# Films that contain niobium: surface energy, mean nearest-neighbour distance, work function and density of states near the Fermi level

Here are surface energy, mean nearest-neighbour distance, work function and density of states near the Fermi level of 16 films that contain niobium. Every number comes from a PBEsol calculation in the unnamed plane-wave code.

| crystal | crystal structure | film | surface energy (J/m²) | mean nearest-neighbour distance (Å) | work function (eV) | DOS within 0.2 eV of the Fermi level (states/eV per atom) |
|---|---|---|---|---|---|---|
| TiNbB2(010) | Amm2 | 6.5 Å | 3.84 | 2.03 | 3.958 | 0.769 |
| Hf2TiNbC4(010) | C2/m | 6.4 Å | 3.69 | 2.08 | 3.507 | 0.398 |
| TaNbC(11-20) | P3m1 | 4.7 Å | 3.48 | 2.09 | 3.578 | 0.805 |
| TaNb3V2C6(100) | C2/m | 13.8 Å | 3.28 | 2.10 | 4.205 | 0.459 |
| Ti3NbCN3(11-20) | R3m | 4.5 Å | 3.19 | 2.05 | 3.575 | 0.501 |
| Nb8Au(101) | I4/mmm | 6.4 Å | 2.62 | 2.67 | 3.790 | 1.154 |
| YNbN2(11-20) | P6_3/mmc | 6.3 Å | 2.57 | 2.11 | 3.078 | 0.518 |
| TaNbAl6(010) | C2/m | 5.7 Å | 2.20 | 2.69 | 4.445 | 0.690 |
| NbGe2(11-20) | P6_222 | 10.7 Å | 1.90 | 2.63 | 4.207 | 0.537 |
| Nb4Sn3(101) | I4/mmm | 7.0 Å | 1.89 | 2.74 | 3.785 | 0.725 |
| NbMoAs2(10-10) | P-3m1 | 8.6 Å | 1.64 | 2.49 | 4.581 | 0.765 |
| NbS(11-20) | NiAs type | 6.5 Å | 1.29 | 2.41 | 3.978 | 0.770 |
| NbWO4(010) | Cmmm | 14.1 Å | 1.19 | 1.96 | 4.909 | 0.464 |
| TiTa2NbO8(010) | Imm2 | 3.4 Å | 1.13 | 1.95 | 5.125 | 0.412 |
| NbVO4(110) | I4_1md | 7.0 Å | 1.02 | 1.88 | 5.268 | 0.499 |
| Ta2NbTe6(010) | C2/m | 5.4 Å | 0.68 | 2.67 | 5.116 | 0.658 |

Of all entries, TiNbB2(010) has the highest surface energy, at 3.84 J/m². Ta2NbTe6(010) has the lowest, at 0.68 J/m². In most cases, the crystal with the higher surface energy has the smaller work function. TiNbB2(010) goes against this: its surface energy is higher than that of YNbN2(11-20) (3.84 J/m² against 2.57 J/m²), yet its work function is larger (3.958 eV against 3.078 eV). 4 of the crystals contain carbon. Their mean surface energy is 3.41 J/m², compared with 1.83 J/m² for the rest.